# Drude plasma energy and basal-plane product of resistivity and mean free path across a set of crystals of space group P-6m2

Using PBEsol in GPAW, Drude plasma energy and basal-plane product of resistivity and mean free path were calculated for 13 crystals of space group P-6m2, and the table gives the results. Mean atomic masses are taken from the formula and are not results of the calculations.

| crystal | Drude plasma energy (eV) | mean atomic mass (u) | basal-plane product of resistivity and mean free path (×10⁻¹⁶ Ω m²) |
|---|---|---|---|
| Cu2AgSn | 7.78 | 88 | 8.4 |
| AgAu2Sn | 7.14 | 155 | 10.0 |
| Au2PdSn | 6.45 | 155 | 10.5 |
| TaRuGe | 5.72 | 118 | 13.8 |
| NbRuGe | 5.52 | 89 | 14.6 |
| NbVC2 | 5.40 | 42 | 10.6 |
| Mo2AsP | 5.27 | 74 | 12.8 |
| VRuGe | 5.16 | 75 | 11.4 |
| ZrHfN2 | 5.06 | 74 | 27.6 |
| BaPtSb | 4.25 | 151 | 12.9 |
| LaAlGa | 3.72 | 79 | 15.6 |
| W2MoC3 | 3.63 | 83 | 19.4 |
| Ta2AsP | 1.97 | 117 | 70.1 |

A tendency is clear: where the basal-plane product of resistivity and mean free path is larger, the Drude plasma energy is mostly lower. Compare TaRuGe with VRuGe: TaRuGe has the larger basal-plane product of resistivity and mean free path, 13.8 ×10⁻¹⁶ Ω m² against 11.4 ×10⁻¹⁶ Ω m², and still its Drude plasma energy (5.72 eV) is higher than that of VRuGe (5.16 eV).

The same kind of exception occurs for NbRuGe against Mo2AsP. With 14.6 ×10⁻¹⁶ Ω m², NbRuGe has the larger basal-plane product of resistivity and mean free path of the two (12.8 ×10⁻¹⁶ Ω m² for Mo2AsP), while its Drude plasma energy of 5.52 eV is higher than the 5.27 eV of Mo2AsP. Looking at the Drude plasma energy alone, the range runs from 1.97 eV for Ta2AsP to 7.78 eV for Cu2AgSn.